Listed here are 8 crystals of space group Pm-3m together with their densities of states near the Fermi level, as calculated in PySCF 2.15.1 at the LDA level. The crystal structures were relaxed beforehand with PBEsol. Mean atomic masses are taken from the chemical formula rather than from the calculations.

```json
[
  {"crystal": "Al3InSb4", "DOS within 0.2 eV of the Fermi level (states/eV per atom)": 0.574, "mean atomic mass (u)": 85.35},
  {"crystal": "LaB6", "DOS within 0.2 eV of the Fermi level (states/eV per atom)": 0.125, "mean atomic mass (u)": 29.11},
  {"crystal": "Al3InP4", "DOS within 0.2 eV of the Fermi level (states/eV per atom)": 0.444, "mean atomic mass (u)": 39.96},
  {"crystal": "Fe3NiN", "DOS within 0.2 eV of the Fermi level (states/eV per atom)": 0.987, "mean atomic mass (u)": 48.05},
  {"crystal": "Si", "DOS within 0.2 eV of the Fermi level (states/eV per atom)": 0.421, "mean atomic mass (u)": 28.09},
  {"crystal": "GdRh3B", "DOS within 0.2 eV of the Fermi level (states/eV per atom)": 0.676, "mean atomic mass (u)": 95.36},
  {"crystal": "Mn3GeC", "DOS within 0.2 eV of the Fermi level (states/eV per atom)": 0.656, "mean atomic mass (u)": 49.89},
  {"crystal": "Al3NiN", "DOS within 0.2 eV of the Fermi level (states/eV per atom)": 0.257, "mean atomic mass (u)": 30.73}
]
```

The density of states near the Fermi level ranges from 0.125 states/eV per atom for LaB6 to 0.987 states/eV per atom for Fe3NiN. On the whole, the mean atomic mass tends to be higher where the density of states near the Fermi level is higher. Compare Fe3NiN and Al3InSb4: the density of states near the Fermi level is higher for Fe3NiN (0.987 states/eV per atom as opposed to 0.574 states/eV per atom), yet the mean atomic mass of Fe3NiN is lower, at 48.05 u against 85.35 u.